# Point defects in crystals that contain calcium: defect formation energy, outward shift of the neighbours and gap between filled and empty levels

The table below lists the defect formation energy, outward shift of the neighbours and gap between filled and empty levels of 10 point defects in crystals that contain calcium, all calculated with PBEsol in VASP 6.6.1.

| crystal | crystal structure | defect | defect formation energy (eV) | mean outward shift of neighbours (Å) | gap between filled and empty levels (eV) |
|---|---|---|---|---|---|
| CaMgTe2 | P3m1 | Ca-on-Mg antisite, +1.2% biaxial strain in the (0001) plane, cell of 36 atoms | −1.270 | 0.19 | 2.1 |
| CaSbAsO6 | P312 | O vacancy, cell of 26 atoms | 3.555 | −0.01 | 2.0 |
| CaWO4 | I4_1/a | W vacancy, cell of 23 atoms | 12.210 | 0.59 | 0.7 |
| CaF2 | I4/mmm | F vacancy, +1.5% biaxial strain in the (001) plane, cell of 23 atoms | 0.671 | 0.02 | 0.6 |
| Ca6GeSnO2 | Fm-3m | Ca vacancy, cell of 29 atoms | 2.316 | 0.13 | 0.0 |
| CaCd2Sb2 | P-3m1 | Cd vacancy, cell of 29 atoms | 1.121 | −0.12 | 0.0 |
| Ca3SiO | Imma | Ca vacancy (11-fold site), cell of 29 atoms | 2.230 | 0.09 | 0.0 |
| CaMgSi | Pnma | Mg-on-Si antisite, cell of 24 atoms | 2.220 | 0.10 | 0.0 |
| CaLiN | Pnma | Ca-on-Li antisite, cell of 24 atoms | 1.782 | 0.09 | 0.0 |
| CaTi2PbO6 | Pmm2 | O vacancy (site 1 of 4), cell of 29 atoms | 5.583 | 0.01 | 0.0 |

For the crystals at hand, the defect formation energy does not follow the gap between filled and empty levels in any recognisable way. Taking the 5 crystals that contain oxygen on their own, we find a mean defect formation energy of 5.179 eV. For the remaining crystals the mean is 0.905 eV.

The defects are neutral, and their energies are for atoms exchanged with the pure elements.